# Calculated electron affinity, ionisation energy and minimum direct gap of sheets that contain tin

The table lists the electron affinity, ionisation energy and minimum direct gap of 7 sheets that contain tin, calculated with SCAN in VASP. Structures relaxed previously with rev-vdW-DF2 were used for these calculations.

| crystal | form | electron affinity (eV) | ionisation energy (eV) | minimum direct gap (eV) |
|---|---|---|---|---|
| Sn2AsBr | 2 layers | 4.772 | 5.3 | 1.0 |
| SnSe | 2 layers | 3.531 | 4.5 | 1.2 |
| SnPS3 | single layer | 4.072 | 6.0 | 2.2 |
| SnPbO2 | single layer | 1.984 | 4.9 | 3.0 |
| SnO | single layer | 2.830 | 5.7 | 3.2 |
| SnSb2Te4 | 2 layers | 4.371 | 4.7 | 0.4 |
| SnBiSbTe4 | 2 layers | 4.377 | 4.8 | 0.5 |

For SnO, a minimum direct gap of 3.2 eV is obtained, the largest in the table. The smallest, 0.4 eV, is obtained for SnSb2Te4. The minimum direct gap and the electron affinity tend to move in opposite directions, a larger minimum direct gap usually being accompanied by a smaller electron affinity. The tendency does not hold for Sn2AsBr compared with SnSb2Te4. With minimum direct gap values of 1.0 eV and 0.4 eV, their electron affinities are 4.772 eV and 4.371 eV, so the electron affinity of Sn2AsBr is larger.